## Calculated mean nearest-neighbour distance and electron affinity for films with (110) faces that contain oxygen

The following table gives mean nearest-neighbour distance and electron affinity for 7 films with (110) faces that contain oxygen, as calculated by VASP at the PBE level.

| crystal | crystal structure | film | mean nearest-neighbour distance (Å) | electron affinity (eV) |
|---|---|---|---|---|
| VCrO4(110) | I4_1md | 4.6 Å | 1.7734 | 5.571 |
| LaOF(110) | half-Heusler | 8.2 Å | 2.3567 | 1.109 |
| MgO(110) | rock salt | 10.5 Å | 2.0649 | 2.625 |
| SnSiO4(110) | I4_1/amd | 9.3 Å | 1.7367 | 6.156 |
| ScAsO4(110) | I4_1/amd | 4.8 Å | 1.7913 | 4.693 |
| Si2N2O(110) | Cmc2_1 | 9.4 Å | 1.6611 | 3.119 |
| Mg2SO(110) | P4/mmm | 4.9 Å | 2.2014 | 2.710 |

The largest mean nearest-neighbour distance in the table is that of LaOF(110) (2.3567 Å), the smallest that of Si2N2O(110) (1.6611 Å). Crystals with a larger mean nearest-neighbour distance tend to have a smaller electron affinity. The tendency does not hold for VCrO4(110) compared with Si2N2O(110). Although VCrO4(110) has the larger mean nearest-neighbour distance (1.7734 Å, against 1.6611 Å for Si2N2O(110)), its electron affinity of 5.571 eV is larger than the 3.119 eV of Si2N2O(110).